This table covers 10 crystals of space group Fm-3m that contain oxygen. Its columns give the lattice parameter a, minimum direct gap and density. The numbers come from r2SCAN calculations run in GPAW 26.7.0.

| crystal | a (Å) | minimum direct gap (eV) | density (g/cm³) |
|---|---|---|---|
| LuScAl2O6 | 7.284 | 2.131 | 6.356 |
| MgV2O6 | 7.361 | 0.226 | 3.699 |
| V2CdO6 | 7.411 | 0.276 | 5.064 |
| CaV2O6 | 7.419 | 0.199 | 3.870 |
| SrV2O6 | 7.490 | 0.203 | 4.514 |
| Rb2NbVO6 | 7.893 | 0.860 | 5.548 |
| Mg2ZrSnO6 | 8.040 | 1.724 | 4.531 |
| Sr2ZrHfO6 | 8.262 | 4.104 | 6.370 |
| Ba2TiPbO6 | 8.280 | 2.046 | 7.321 |
| Ba2LuNbO6 | 8.392 | 3.529 | 7.175 |

Which crystal has the largest minimum direct gap? The answer is Sr2ZrHfO6, with 4.104 eV. The smallest minimum direct gap is found for CaV2O6, with 0.199 eV. There is a tendency in the table. Crystals with a larger minimum direct gap generally show a higher density. It holds for most crystals, but not necessarily for all. Be careful with this trend. For Sr2ZrHfO6, the minimum direct gap is 4.104 eV and the density is 6.370 g/cm³. For Ba2TiPbO6, the minimum direct gap is 2.046 eV and the density is 7.321 g/cm³. Here the larger minimum direct gap comes with a density that is lower.